Each row is one of 12 films with (10-10) faces, and the columns give its ionisation energy, electron affinity and band gap as calculated with PBE using GPAW. The crystal structures were relaxed beforehand with another method, PBEsol.

```
crystal	crystal structure	film	ionisation energy (eV)	electron affinity (eV)	band gap (eV)
GaSb(10-10)	–	11 Å, Sb at the surface	4.5	4.02	0.438
ScInN2(10-10)	R-3m	3.8 Å	4.4	3.93	0.445
LiAuF6(10-10)	R-3	5.8 Å	7.8	7.23	0.541
Ga3Sb2As(10-10)	–	11 Å, As at the surface	4.8	4.16	0.606
InN(10-10)	wurtzite	6.1 Å	5.1	4.51	0.614
Ga2SbP(10-10)	–	8 Å, P at the surface	5.3	4.61	0.689
Li3N(10-10)	P6/mmm	15.6 Å	2.7	1.83	0.905
ZnO(10-10)	wurtzite	11.2 Å	5.8	4.86	0.913
GaAs(10-10)	–	10 Å, As at the surface	4.8	3.76	1.088
GaN(10-10)	wurtzite	8.3 Å	5.7	3.98	1.708
GaInS3(10-10)	R32	5.5 Å	6.4	4.40	1.988
SiC(10-10)	P6_3mc	8.0 Å, H-capped	5.0	2.29	2.747
```

Compare the ionisation energy and electron affinity columns: a higher ionisation energy tends to go with a larger electron affinity. GaSb(10-10) and SiC(10-10) break the rule: SiC(10-10) has a higher ionisation energy (5.0 eV against 4.5 eV) and still a smaller electron affinity (2.29 eV against 4.02 eV). For InN(10-10) the ionisation energy is 5.1 eV and the electron affinity 4.51 eV. For SiC(10-10) these are 5.0 eV and 2.29 eV: nearly the same ionisation energy, clearly different electron affinity.